# Computed mean nearest-neighbour distances of crystals of space group P3m1

We run UPET with PET-OMat-S on 14 crystals of space group P3m1 and report their calculated mean nearest-neighbour distances in the table. The column for mean atomic mass follows directly from each formula and involves no calculation of the crystal.

| crystal | mean nearest-neighbour distance (Å) | mean atomic mass (u) |
|---|---|---|
| TaSi7C8 | 1.912 | 29.6 |
| Al5Ga5C6N2 | 1.962 | 32.4 |
| Si2GeC | 2.072 | 35.2 |
| FeCo3Si2 | 2.357 | 48.1 |
| Ga2InBP4 | 2.257 | 48.6 |
| Sr2PH | 2.721 | 51.8 |
| MgCd3O4 | 2.136 | 53.2 |
| ZrWMo4N6 | 2.171 | 61.9 |
| ZrHfN2 | 2.263 | 74.4 |
| CoPd | 2.554 | 82.7 |
| Ta3Si3Ge5C | 2.328 | 83.5 |
| AlGa3Sb4 | 2.691 | 90.4 |
| Ni2Cu3Pd4Sn3 | 2.605 | 90.8 |
| Ge11Pb5 | 2.630 | 114.7 |

Crystals with a larger mean nearest-neighbour distance mostly have a higher mean atomic mass as well. Sr2PH and Ta3Si3Ge5C run against this tendency: Sr2PH has the larger mean nearest-neighbour distance of the two (2.721 Å against 2.328 Å), yet its mean atomic mass, 51.8 u, is lower than that of Ta3Si3Ge5C, 83.5 u. The mean nearest-neighbour distance reaches its maximum for Sr2PH (2.721 Å) and its minimum for TaSi7C8 (1.912 Å).